Calculated maximum atomic spin moment and mean nearest-neighbour distance for crystals of space group Cmcm

This entry records maximum atomic spin moment and mean nearest-neighbour distance for 8 crystals of space group Cmcm. None of the values are measured: each comes from a PBEsol calculation in GPAW.

```
crystal  max. spin moment of an atom (μB)  mean nearest-neighbour distance (Å)
CeAl2Ni                             0.385                                2.528
Fe2PbS3                             0.791                                2.309
ScCrGe2                             1.533                                2.439
CoRh                                1.775                                2.421
YCrGe2                              2.315                                2.545
Fe2CoPt                             2.684                                2.446
LaCrGe2                             2.725                                2.663
MnCu2Sn                             3.120                                2.616
```

Where the mean nearest-neighbour distance is larger, the maximum atomic spin moment is mostly larger as well, though not in every case. CeAl2Ni goes against this: its mean nearest-neighbour distance is larger than that of CoRh (2.528 Å against 2.421 Å), yet its maximum atomic spin moment is smaller (0.385 μB against 1.775 μB).

With a mean nearest-neighbour distance of 2.439 Å, ScCrGe2 is very near Fe2CoPt at 2.446 Å. The maximum atomic spin moment is another matter: 1.533 μB against 2.684 μB. The largest maximum atomic spin moment in the table belongs to MnCu2Sn (3.120 μB), and the smallest to CeAl2Ni (0.385 μB).